## Films with (0001) faces that contain cobalt, calculated surface energy and mean nearest-neighbour distance

Calculations with PET-OMat-S in UPET were performed for 11 films with (0001) faces that contain cobalt, and the resulting surface energy and mean nearest-neighbour distance are collected in the table below.

| crystal | crystal structure | film | surface energy (J/m²) | mean nearest-neighbour distance (Å) |
|---|---|---|---|---|
| Co3W(0001) | P6_3/mmc | 4.0 Å | 2.54 | 2.387 |
| Ta2NbCo9(0001) | P-3m1 | 6.3 Å | 2.43 | 2.537 |
| TaCo3(0001) | R-3m | 10.4 Å | 2.38 | 2.508 |
| NbCo3(0001) | P6_3/mmc | 8.3 Å | 2.34 | 2.495 |
| Fe4CoNi2(0001) | R-3m | 17.2 Å | 2.18 | 2.389 |
| MnCo2(0001) | CdI2 type | 17.6 Å | 2.16 | 2.407 |
| FeCo2(0001) | P-3m1 | 12.3 Å | 2.12 | 2.479 |
| Co(0001) | hcp | 17.9 Å | 2.11 | 2.452 |
| CoNi2(0001) | CdI2 type | 6.0 Å | 1.91 | 2.452 |
| AlCoO3(0001) | R-3 | 17.1 Å | 1.51 | 1.846 |
| CoCu2(0001) | P-3m1 | 12.7 Å | 1.50 | 2.511 |

In this set of crystals, the surface energy shows no clear dependence on the mean nearest-neighbour distance. The surface energy ranges from 1.50 J/m² for CoCu2(0001) to 2.54 J/m² for Co3W(0001).